### The electron affinity, ionisation energy and band gap of films with (001) faces that contain germanium

For 11 films with (001) faces that contain germanium, the table gives the electron affinity, ionisation energy and band gap. These are calculated values, obtained with HSE06 in VASP 6.6.1. All calculations start from structures relaxed with PBE.

| crystal | crystal structure | film | electron affinity (eV) | ionisation energy (eV) | band gap (eV) |
|---|---|---|---|---|---|
| Ge(001) | P4_32_12 | 5.3 Å, H-capped | 3.1 | 5.650 | 2.52 |
| Si3Ge(001) | Cmcm | 7.8 Å, H-capped | 3.2 | 5.116 | 1.91 |
| Si2GeN4(001) | P2_1/m | 13.6 Å | 4.0 | 6.603 | 2.64 |
| SiGeO4(001) | P2_1/c | 9.4 Å | 4.1 | 8.490 | 4.37 |
| Ru2SiGe(001) | P2_1 | 9.7 Å | 4.5 | 4.923 | 0.41 |
| Si2GeO6(001) | – | 8 Å, Ge at the surface | 4.7 | 7.587 | 2.86 |
| Ge5Se2O8(001) | – | 9 Å, Se at the surface | 4.7 | 7.066 | 2.33 |
| Ge5S2O8(001) | – | 9 Å, S at the surface | 5.0 | 7.754 | 2.72 |
| GeSnO4(001) | P2/c | 5.1 Å | 5.5 | 9.801 | 4.30 |
| GeO2(001) | P4_12_12 | 9.1 Å | 5.6 | 9.340 | 3.75 |
| Ge2Sn3O10(001) | – | 8 Å, Ge at the surface | 6.7 | 8.657 | 1.97 |

If you sort the crystals by ionisation energy, the band gap mostly increases along with it, though a few crystals break the pattern. One exception is Ge2Sn3O10(001), with an ionisation energy of 8.657 eV and a band gap of 1.97 eV, compared with Si2GeN4(001), with an ionisation energy of 6.603 eV and a band gap of 2.64 eV. Its ionisation energy is higher, but its band gap is smaller. GeO2(001) and SiGeO4(001) also go against the tendency. The ionisation energy of GeO2(001) is higher (9.340 eV against 8.490 eV), but its band gap (3.75 eV) is smaller than that of SiGeO4(001) (4.37 eV).